### Density and volume per atom, computed for crystals that contain oxygen

Values of density and volume per atom for 9 crystals that contain oxygen are given below. They were computed with the unnamed code using rVV10. The mean atomic mass listed for each crystal follows directly from its formula.

| crystal | structure | density (g/cm³) | mean atomic mass (u) | volume per atom (Å³) |
|---|---|---|---|---|
| CuO | Cmce | 6.132 | 40 | 10.8 |
| In2CuO4 | spinel | 6.371 | 51 | 13.3 |
| CO2 | R-3c | 1.746 | 15 | 14.0 |
| ZnO | P4/mmm | 4.698 | 41 | 14.4 |
| MgGe2PbO5 | P3m1 | 5.580 | 51 | 15.1 |
| MgGe2SnO4 | P4mm | 4.535 | 44 | 16.1 |
| Ag2TeO3 | Pma2 | 6.705 | 65 | 16.2 |
| MgCdPb2O4 | I4mm | 6.990 | 77 | 18.3 |
| Hg2TeO3 | Pma2 | 7.840 | 96 | 20.4 |

Among the crystals listed, volume per atom is largest for Hg2TeO3 and smallest for CuO, with 20.4 Å³ and 10.8 Å³ respectively. The data show a general tendency for mean atomic mass to increase as volume per atom increases. One exception: volume per atom is 14.4 Å³ for ZnO and 13.3 Å³ for In2CuO4, while mean atomic mass is 41 u for ZnO and 51 u for In2CuO4, so the mean atomic mass of ZnO is lower despite its larger volume per atom.